Below are the band gap, density, effective hole mass and mean nearest-neighbour distance of 13 crystals that contain oxygen. The values come from r2SCAN+rVV10 calculations done in the unnamed plane-wave code, not from measurement.

```
crystal      structure  band gap (eV)  density (g/cm³)  hole mass (mₑ)  mean nearest-neighbour distance (Å)
BaCaWPbO6          I-4           3.09            7.721             1.4                                 2.11
Sr2Sb2S3O2        C2/m           1.29            4.679             0.5                                 2.32
Ba4Zr5SnO15       Cmmm           3.50            6.191             0.9                                 2.26
SrCu4PbO4        I-4m2           1.60            7.013             0.8                                 1.95
BaCaZr2O6         Cmmm           3.70            5.395             1.2                                 2.20
ZrGe2O6          P-31m           4.15            5.903             1.9                                 1.91
ZrWO5               C2           1.89            5.881             2.8                                 1.88
Cs2Ge2O3          R-3m           1.37            4.747             0.3                                 2.23
Lu2Zr2O7         Fd-3m           2.74            7.681             1.2                                 2.12
Hf2SiSnO8         Cmm2           3.62            7.891             2.0                                 1.91
SrHf2PbO6         Imm2           3.92            9.076             1.8                                 2.17
ZrTiSn2O6          R3m           2.32            5.843             0.7                                 2.00
CrClO             Pmmn           1.55            3.641             1.1                                 2.09
```

ZrWO5 has the largest effective hole mass in the table, 2.8 mₑ, and Cs2Ge2O3 the smallest, 0.3 mₑ. As a rule, the effective hole mass tends to be larger where the band gap is larger. An example that does not fit is BaCaZr2O6, whose band gap (3.70 eV) is larger than that of ZrWO5 (1.89 eV), although its effective hole mass (1.2 mₑ) is smaller than that of ZrWO5 (2.8 mₑ).